## Point defects in crystals that contain zinc: calculated outward shift of the neighbours and maximum shift of a host atom

This memo reports the outward shift of the neighbours and maximum shift of a host atom of 15 point defects in crystals that contain zinc. All values were calculated with PET-OMat-S using UPET 0.3.1.

\begin{tabular}{lrrrr}
\hline
crystal & crystal structure & defect & mean outward shift of neighbours (Å) & max. shift of a host atom (Å) \\
\hline
MgZnW2O8 & P2 & W vacancy (site 1 of 2), cell of 23 atoms & 0.22 & 0.31 \\
Ba2ZnWO6 & Fm-3m & Zn-on-W antisite, cell of 40 atoms & 0.12 & 0.12 \\
ZnCoSiO4 & Imma & Co-on-Si antisite, cell of 28 atoms & 0.09 & 0.14 \\
Mg3Zn3SeS5 & P3m1 & Se-on-S antisite (site 5 of 5), cell of 36 atoms & 0.09 & 0.11 \\
Mg3ZnO4 & R-3m & Zn vacancy, cell of 31 atoms & 0.08 & 0.10 \\
ZnSnAsP & P3m1 & Sn-on-As antisite, cell of 36 atoms & 0.06 & 0.16 \\
ZnCdTe2 & R3m & Cd-on-Te antisite (next to 3 Cd and 1 Zn), cell of 28 atoms & 0.05 & 0.20 \\
ZnGa2Te4 & I-4 & Ga-on-Zn antisite, cell of 35 atoms & 0.00 & 0.05 \\
ZnPd2 & Pnma & Zn-on-Pd antisite (site 1 of 2), cell of 24 atoms & -0.01 & 0.14 \\
Mg4ZnS5 & C2/m & S vacancy (next to 6 Mg), cell of 29 atoms & -0.04 & 0.05 \\
La2ZnNiO6 & R-3 & Ni-on-Zn antisite, cell of 40 atoms & -0.06 & 0.07 \\
Zn2Cd2SeS3 & R3m & Cd vacancy (site 1 of 2), cell of 31 atoms & -0.06 & 0.10 \\
ZnHg2S3 & P3m1 & Hg vacancy (site 1 of 2), cell of 23 atoms & -0.12 & 0.16 \\
MgZn4Te2Se3 & Cm & Zn-on-Te antisite (next to 4 Zn), cell of 30 atoms & -0.13 & 0.83 \\
MgZn2Hg3S6 & P3m1 & Zn-on-Hg antisite (site 3 of 3), cell of 36 atoms & -0.19 & 0.19 \\
\hline
\end{tabular}

Comparing maximum shift of a host atom with outward shift of the neighbours across the table does not reveal a consistent trend. The 5 crystals that contain oxygen have a mean outward shift of the neighbours of 0.09 Å, compared with -0.04 Å for the remaining crystals. The outward shift of the neighbours ranges from -0.19 Å for the Zn-on-Hg antisite in MgZn2Hg3S6 to 0.22 Å for the W vacancy in MgZnW2O8.